**Work function and surface energy results for films with (001) faces**

The table below lists the work function and surface energy of 8 films with (001) faces, calculated with PBEsol in GPAW 26.7.0.

\begin{tabular}{lrrrr}
\hline
crystal & crystal structure & film & work function (eV) & surface energy (J/m²) \\
\hline
Si(001) & I4\_1/amd & 22.4 Å & 4.437 & 1.2 \\
Co(001) & fcc & 19.0 Å & 4.803 & 3.0 \\
CoGe(001) & P2\_13 & 9.1 Å & 4.565 & 1.6 \\
CuAu2(001) & C2/c & 4.6 Å & 5.314 & 1.1 \\
CoNiSiGe(001) & P2\_1 & 9.0 Å & 4.700 & 1.7 \\
ZnPt(001) & P2\_13 & 4.9 Å & 4.941 & 1.5 \\
Au(001) & I4/mmm & 7.2 Å & 5.004 & 1.4 \\
Ni2AuSn(001) & Cmcm & 4.3 Å & 4.669 & 1.2 \\
\hline
\end{tabular}

The data showed no consistent trend between the surface energy and the work function.